Minimum direct gaps across crystals that contain phosphorus, calculated values

The minimum direct gaps of 13 crystals that contain phosphorus are tabulated below. I obtained them from calculations with r2SCAN, carried out in VASP 6.6.1. The crystal structures were relaxed beforehand with PBEsol. Mean atomic mass is fixed by the formula, so it is not a result of these calculations.

```
crystal,mean atomic mass (u),minimum direct gap (eV)
GaInSbP (P3m1),84.3,0.328
Si5GeP8 (Cc),32.9,0.796
Ga2In3As2P3 (Imm2),72.7,0.802
Li4Mn4As3P (P4mm),41.9,0.804
CdSnP2 (I-42d),73.3,0.840
FeP2 (Pnnm),39.3,0.925
Na3P (P6_3/mmc),25.0,0.993
Al8SbAs2P5 (R3m),40.1,1.198
Al4SbAs2P (Cm),51.3,1.320
AlIn5P6 (P-4m2),65.6,1.450
Ga4InP5 (R3m),54.9,1.541
GaP (wurtzite),50.3,1.755
Al4As3P (Amm2),45.5,1.762
```

I find the largest minimum direct gap for Al4As3P, 1.762 eV, and the smallest minimum direct gap for GaInSbP, 0.328 eV. Comparing minimum direct gap with mean atomic mass across these crystals gives no recognisable trend. I split the table into the 4 crystals that contain aluminium and the remainder. The mean minimum direct gap is 1.433 eV in the first group and 0.976 eV in the second.